Ionisation energy, minimum direct gap and electron affinity across films that contain oxygen

Each row is one of 11 films that contain oxygen, with its ionisation energy, minimum direct gap and electron affinity as calculated with PBEsol in GPAW. Before any of these calculations, the crystal structures had been relaxed with HSE06, which is another method.

```
crystal	crystal structure	film	ionisation energy (eV)	minimum direct gap (eV)	electron affinity (eV)
TeO2(100)	P4_12_12	9.7 Å	5.3	2.8	2.5
TiO2(101)	I4_1/amd	14.0 Å	7.5	2.7	5.2
GaHO2(010)	Pnma	4.5 Å	8.3	3.0	5.4
ScVO4(101)	I4_1/a	13.2 Å	6.6	2.6	4.0
SrTa2O6(11-20)	P-31m	5.3 Å	6.6	4.2	2.4
HfGeO4(101)	I4_1/a	8.8 Å	6.2	3.4	2.9
BeO(101)	P4_2/mnm	7.0 Å	7.0	6.0	1.0
YTaO4(110)	C2/c	9.5 Å	5.4	3.7	1.7
TaGaO4(010)	P2/c	16.7 Å	7.5	3.1	4.4
Li2O(311)	antifluorite	13.8 Å	4.2	3.2	1.2
ZrGe2O6(10-10)	P-31m	12.7 Å	7.1	2.8	4.4
```

If we look down the ionisation energy column, GaHO2(010) has the highest ionisation energy, 8.3 eV, while Li2O(311) has the lowest ionisation energy, 4.2 eV. On the whole, electron affinity and ionisation energy go up together, in the sense that crystals whose electron affinity is larger mostly have a higher ionisation energy. Not every pair fits. With 2.5 eV, TeO2(100) has a larger electron affinity than BeO(101) (1.0 eV), and still its ionisation energy of 5.3 eV is lower than that of BeO(101), 7.0 eV.